For 13 crystals of three elements, we calculated the density, maximum atomic spin moment and formation energy with PBEsol in VASP, and the results are collected below. The column for mean atomic mass is derived from the formula alone and is not a calculated result.

| crystal | density (g/cm³) | max. spin moment of an atom (μB) | mean atomic mass (u) | formation energy (eV/atom) |
|---|---|---|---|---|
| CaTi2S4 (Imma) | 3.0 | 0.9 | 37.72 | -1.434 |
| TiVF6 (Fm-3m) | 3.0 | 2.2 | 26.60 | -3.152 |
| CuAs2O4 (P4_2/mbc) | 4.4 | 0.6 | 39.63 | -1.047 |
| TiVO4 (P-42_1m) | 4.5 | 0.9 | 27.13 | -2.785 |
| MgMnO2 (P4/mmm) | 4.6 | 2.9 | 27.81 | -1.811 |
| Mn2NiO3 (P-3m1) | 6.1 | 4.1 | 36.09 | -0.999 |
| BaCrO3 (cubic perovskite) | 6.7 | 1.9 | 47.46 | -2.437 |
| Zr2CrN (P6_3/mmc) | 6.8 | 2.3 | 62.11 | -0.678 |
| MnZnTe2 (P4/mmm) | 6.9 | 3.9 | 93.88 | -0.073 |
| TiWO4 (P-4m2) | 8.4 | 0.4 | 49.28 | -2.276 |
| PrCdAg2 (Heusler) | 9.0 | 2.1 | 117.27 | -0.172 |
| FeNi6Pt (Cmcm) | 11.2 | 2.9 | 75.39 | -0.061 |
| Zr2FePt3 (R-3m) | 13.9 | 2.3 | 137.26 | -0.741 |

The mean density is 4.7 g/cm³ for the 4 crystals that contain titanium and 7.7 g/cm³ for all the others. There is a general tendency here: where the mean atomic mass is higher, the density is usually higher as well. This does not hold for CaTi2S4 and TiVO4. The mean atomic mass of CaTi2S4 is higher (37.72 u against 27.13 u), but its density of 3.0 g/cm³ is lower than the 4.5 g/cm³ of TiVO4. Density is mean atomic mass over volume per atom, so the larger volume per atom of CaTi2S4 (20.642 Å³, compared with 10.006 Å³ for TiVO4) outweighs its heavier atoms and makes it the less dense crystal. CuAs2O4 and MgMnO2 go against the tendency as well. With 39.63 u, CuAs2O4 has the higher mean atomic mass (the figure for MgMnO2 is 27.81 u), but at 4.4 g/cm³ its density is lower than that of MgMnO2, 4.6 g/cm³.